### Calculated effective hole mass and effective electron mass for crystals of space group P3m1

For 15 crystals of space group P3m1, the effective hole mass and effective electron mass were calculated with PBEsol in VASP. The results are given below.

| crystal | hole mass (mₑ) | electron mass (mₑ) |
|---|---|---|
| NaLi5Sb2 | 0.42 | 0.310 |
| Ba3Sr2Ta2Nb2O15 | 1.46 | 0.770 |
| AlIn3AsP3 | 0.16 | 0.067 |
| Mg7CdTe2S6 | 0.46 | 0.253 |
| AlIn5As3P3 | 0.08 | 0.030 |
| Al5InN6 | 0.78 | 0.362 |
| SiC7 | 0.61 | 0.626 |
| Zr2HfPb3S9 | 0.75 | 1.103 |
| Zn3PbS4 | 0.59 | 0.636 |
| Zn3Be3Se5S | 0.40 | 0.208 |
| Al4GaB7N12 | 0.72 | 0.437 |
| Mg3TeSe2 | 0.52 | 0.188 |
| Mg8Hg4Te7Se4S | 0.13 | 0.048 |
| Al4GaInAs6 | 0.22 | 0.074 |
| SiGe2PbO8 | 3.29 | 0.426 |

There is a positive tendency: where the effective electron mass is larger, the effective hole mass is usually larger. The tendency does not hold for Zn3PbS4 and Al5InN6. Although Zn3PbS4 has a larger effective electron mass (0.636 mₑ against 0.362 mₑ), its effective hole mass is smaller (0.59 mₑ against 0.78 mₑ). At 1.103 mₑ, the effective electron mass of Zr2HfPb3S9 is the largest in the set. The effective electron mass of AlIn5As3P3, 0.030 mₑ, is the smallest.

These calculations do not establish that every crystal listed can be made. Some are known only on paper.